# Calculated lattice parameter c and minimum direct gap across crystals of space group Cm that contain oxygen

SIESTA was used to compute the lattice parameter c and minimum direct gap of 7 crystals of space group Cm that contain oxygen with PBE+D3(BJ). The table collects the results. One column needs no calculation. The mean atomic mass comes straight from the formula.

\begin{tabular}{lrrr}
\hline
crystal & c (Å) & mean atomic mass (u) & minimum direct gap (eV) \\
\hline
AlGaO3 & 5.77 & 28.9 & 3.127 \\
Al3InO6 & 5.87 & 29.2 & 3.124 \\
LuAlGa2O6 & 5.98 & 43.7 & 2.570 \\
Al2GaInO6 & 5.86 & 33.5 & 2.176 \\
Ga3InO6 & 6.01 & 42.0 & 1.589 \\
MgZn7O8 & 5.65 & 38.1 & 1.213 \\
GaInO3 & 6.53 & 46.5 & 0.979 \\
\hline
\end{tabular}

At the top for lattice parameter c stands GaInO3, with 6.53 Å. At the bottom stands MgZn7O8, with 5.65 Å. In most cases, the crystal with the larger lattice parameter c also has the higher mean atomic mass. The tendency does not hold for Al3InO6 and MgZn7O8. With 5.87 Å against 5.65 Å, Al3InO6 has the larger lattice parameter c, but with 29.2 u against 38.1 u, its mean atomic mass is lower. Split the table in two. The 4 crystals that contain indium average 6.07 Å in lattice parameter c, the rest 5.80 Å.